Listed below are the calculated maximum gap near the Fermi level, maximum atomic spin moment and substitution energy of 7 point defects in crystals that contain selenium. The calculations were done with r2SCAN+D3(BJ) in VASP.

| crystal | crystal structure | defect | max. gap near the Fermi level (eV) | max. spin moment of an atom (μB) | substitution energy (eV) |
|---|---|---|---|---|---|
| BiSeI | Pnma | S-doped, cell of 24 atoms | 1.25 | 0.447 | 1.9 |
| Al3Ga5Se8 | P3m1 | Cd-doped, cell of 64 atoms | 1.02 | 0.089 | 1.3 |
| WMoSe4 | P-6m2 | Sb-doped, cell of 24 atoms | 0.92 | 0.238 | 4.6 |
| Al8Se7S | Pm | I-doped, cell of 32 atoms | 0.60 | 0.057 | 1.5 |
| GaSe | P6_3/mmc | Fe-doped, cell of 32 atoms | 0.47 | 3.643 | 1.7 |
| WMo3Se4S4 | R3m | Br-doped, cell of 24 atoms | 0.36 | 0.288 | 1.2 |
| InSe | P6_3/mmc | Sr-doped, cell of 32 atoms | 0.31 | 0.187 | -0.5 |

The substitution energy is highest for Sb-doped WMoSe4 (4.6 eV) and lowest for Sr-doped InSe (-0.5 eV). In most cases, a higher substitution energy goes together with a larger maximum gap near the Fermi level. A comparison of Fe-doped GaSe with Cd-doped Al3Ga5Se8 runs against this tendency: Fe-doped GaSe has a higher substitution energy (1.7 eV against 1.3 eV), and yet its maximum gap near the Fermi level, 0.47 eV, is smaller than the 1.02 eV of Cd-doped Al3Ga5Se8. The defects are neutral, and their energies refer to atoms exchanged with the pure elements.